# Crystals of space group Imm2 that contain phosphorus: formation energy and volume per atom

SIESTA 5.4.2 calculations with PBE+D3 give the formation energy and volume per atom of the 6 crystals of space group Imm2 that contain phosphorus listed here.

| crystal | formation energy (eV/atom) | volume per atom (Å³) |
|---|---|---|
| Ga3SbAsP | −0.2775 | 24.652 |
| Al5P4N | −0.7130 | 18.262 |
| Al3SbAsP | −0.3908 | 24.531 |
| In7As2P5 | −0.2518 | 27.182 |
| In3SbAsP | −0.1851 | 30.424 |
| Al3As2P | −0.5546 | 22.457 |

Extremes of volume per atom: In3SbAsP at 30.424 Å³ and Al5P4N at 18.262 Å³. The order of the crystals by formation energy reproduces their order by volume per atom in full. In the series Al3SbAsP 24.531 Å³, Ga3SbAsP 24.652 Å³, In3SbAsP 30.424 Å³, the volume per atom increases steadily.